Band gap, electron affinity and ionisation energy of films with (10-10) faces

This table covers 7 films with (10-10) faces. For each crystal it gives the band gap, electron affinity and ionisation energy. The values come from calculations with PBE, run in GPAW.

```
crystal,crystal structure,film,band gap (eV),electron affinity (eV),ionisation energy (eV)
InAs(10-10),wurtzite,15.1 Å,0.349,4.5,4.854
HgTe(10-10),P3_121,6.8 Å,0.668,4.2,4.822
Zn3Te2S(10-10),–,"11 Å, S at the surface",1.251,4.2,5.485
AlN(10-10),P6_3/mmc,11.5 Å,1.762,2.9,4.663
MgCdSe2(10-10),P6_3mc,3.7 Å,2.200,3.6,5.845
CsInI2(10-10),P-3m1,13.4 Å,2.474,2.7,5.133
MgO(10-10),wurtzite,8.6 Å,2.819,2.6,5.434
```

- In most cases, the crystal with the larger electron affinity has the smaller band gap.
- MgCdSe2(10-10) and AlN(10-10) go against this tendency. The electron affinity of MgCdSe2(10-10) is larger, at 3.6 eV against 2.9 eV. Yet its band gap is larger, at 2.200 eV against 1.762 eV.
- The band gap ranges from 0.349 eV for InAs(10-10) to 2.819 eV for MgO(10-10).